## Computed volume per atom and band gap for crystals that contain indium

For 8 crystals that contain indium I computed the volume per atom and band gap with PBEsol. The calculations were carried out in VASP, and the table summarizes the results. The mean atomic mass column requires no calculation, as it is determined by the formula of each crystal.

| crystal | structure | mean atomic mass (u) | volume per atom (Å³) | band gap (eV) |
|---|---|---|---|---|
| Ga2In2SbAs3 | Pmm2 | 89.5 | 26.856 | 0.000 |
| GaIn4Sb4P | Imm2 | 104.7 | 31.318 | 0.000 |
| La2In8Rh | P4/mmm | 118.1 | 24.412 | 0.000 |
| In8CdHgSb8Se2 | Cm | 118.2 | 33.580 | 0.000 |
| ScInS2 | R-3m | 56.0 | 21.611 | 0.229 |
| AlIn3SbP3 | R3m | 73.3 | 26.113 | 0.347 |
| Al4In2AsP5 | P3m1 | 47.3 | 22.422 | 1.292 |
| YScIn2O6 | R3 | 45.9 | 12.842 | 2.702 |

- The mean band gap is 0.087 eV among the 4 crystals that contain antimony and 1.056 eV among those that do not.
- As a rule, though not without exception, a crystal with a higher mean atomic mass has a smaller band gap here.
- This does not hold for AlIn3SbP3 and ScInS2. Although AlIn3SbP3 has the higher mean atomic mass (73.3 u against 56.0 u), its band gap (0.347 eV) is larger than that of ScInS2 (0.229 eV).